Density and formation energy across a set of crystals of four elements

Calculated with vdW-DF in SIESTA 5.4.2, the density and formation energy of 12 crystals of four elements are collected in the table below.

```
crystal	structure	density (g/cm³)	formation energy (eV/atom)
Sr2ZrTiO6	Fm-3m	4.98	-3.5262
Hf2NbWO8	Pm	8.34	-2.9689
Sr2ZrRuO6	I4/m	5.60	-2.8543
Mg2ZrTiO6	Fm-3m	3.68	-2.7692
CaVAsO6	Cm	3.21	-2.2109
Mg2ZnCdO4	R3m	5.40	-2.1622
Mn2BiSbO6	Cm	6.63	-1.6421
Nb4Mo2C3N3	P3m1	8.03	-0.7397
CaZrSeC	P3m1	3.38	-0.6751
CdHgSeS	P3m1	6.05	-0.5630
Na2Au2TeSe	Amm2	6.57	-0.5407
Co2Ni2Si3Ge	Pm	6.21	-0.2769
```

At -0.2769 eV/atom, the formation energy of Co2Ni2Si3Ge is the highest in the set. That of Sr2ZrTiO6, -3.5262 eV/atom, is the lowest. For these crystals, knowing the formation energy says little about the density. On average, the formation energy is -2.5905 eV/atom for the 7 crystals that contain oxygen and -0.5591 eV/atom for the rest.